Point defects in crystals that contain carbon: calculated maximum shift of a host atom, gap between filled and empty levels and outward shift of the neighbours

The table lists maximum shift of a host atom, gap between filled and empty levels and outward shift of the neighbours for 10 point defects in crystals that contain carbon. All values were calculated with GFN1-xTB in tblite 0.8.0.

| crystal | crystal structure | defect | max. shift of a host atom (Å) | gap between filled and empty levels (eV) | mean outward shift of neighbours (Å) |
|---|---|---|---|---|---|
| TiSi3C4 | Pmm2 | Ti vacancy, cell of 31 atoms | 0.8 | 0.0 | -0.202 |
| GeC | P-6m2 | C-on-Ge antisite, cell of 36 atoms | 0.3 | 0.1 | -0.322 |
| TiSi5C6 | P3m1 | Ti vacancy, cell of 47 atoms | 1.2 | 0.3 | 0.616 |
| SiC | Imm2 | C vacancy, −3% biaxial strain in the (110) plane, cell of 31 atoms | 0.3 | 0.3 | -0.198 |
| Si7SnC8 | Pm | Si vacancy (site 7 of 7), cell of 31 atoms | 0.5 | 0.4 | 0.329 |
| TiSi4C5 | Cm | C-on-Si antisite (site 4 of 4), cell of 30 atoms | 0.3 | 0.9 | -0.287 |
| Si2GeSnC4 | Pm | Ge-on-Sn antisite, cell of 32 atoms | 0.1 | 1.8 | -0.114 |
| Si4SnC5 | R3m | Sn-on-Si antisite (site 4 of 4), cell of 40 atoms | 0.2 | 2.0 | 0.179 |
| Si4GeC5 | I-4m2 | Si-on-Ge antisite, cell of 50 atoms | 0.1 | 2.0 | -0.075 |
| Si5SnC6 | P31m | C-on-Si antisite (site 2 of 2), cell of 36 atoms | 0.3 | 2.8 | -0.275 |

Crystals with a larger gap between filled and empty levels mostly have a smaller maximum shift of a host atom. The tendency does not hold for the C-on-Si antisite in Si5SnC6 and the Ge-on-Sn antisite in Si2GeSnC4. The C-on-Si antisite in Si5SnC6 has a larger gap between filled and empty levels (2.8 eV vs. 1.8 eV). Its maximum shift of a host atom is nonetheless larger (0.3 Å vs. 0.1 Å).